Crystals of three elements and their calculated elastic constant C11, shear modulus and heat capacity at 300 K

The table below lists the elastic constant C11, shear modulus and heat capacity at 300 K of 12 crystals of three elements, calculated with PET-OMAD-S in UPET 0.3.1.

```
crystal                C11 (GPa)  shear modulus (GPa)  isobaric heat capacity at 300 K (J/(K·mol of atoms))
LiMgN (half-Heusler)         268                 81.6                                                 18.53
AlIn2As3 (P3m1)               99                 27.3                                                 23.42
MgGeS3 (R-3)                 132                 32.2                                                 22.63
GaInP2 (R3m)                 120                 33.9                                                 22.42
LiAl2Ir (Heusler)            159                 55.0                                                 21.85
Li2GaAu (F-43m)               81                 28.9                                                 22.97
PdPtSi (half-Heusler)        243                 40.6                                                 23.22
GaInN2 (R3m)                 249                 67.8                                                 19.00
LuPO4 (I4_1/amd)             211                 68.7                                                 17.33
MoSiGe (I4mm)                339                141.8                                                 22.64
WTeS (F-43m)                  92                 24.0                                                 22.99
LiCu2Si (Heusler)            132                 49.9                                                 22.63
```

The highest shear modulus in the table belongs to MoSiGe, at 141.8 GPa, while the lowest is that of WTeS, at 24.0 GPa. The shear modulus and the elastic constant C11 tend to increase together: crystals with a higher shear modulus mostly show a higher elastic constant C11. Compared with PdPtSi, LiAl2Ir has the higher shear modulus (55.0 GPa against 40.6 GPa) and nevertheless the lower elastic constant C11 (159 GPa against 243 GPa), contrary to the tendency. The mean shear modulus is 77.4 GPa for the 3 crystals that contain silicon and 46.6 GPa for those that do not.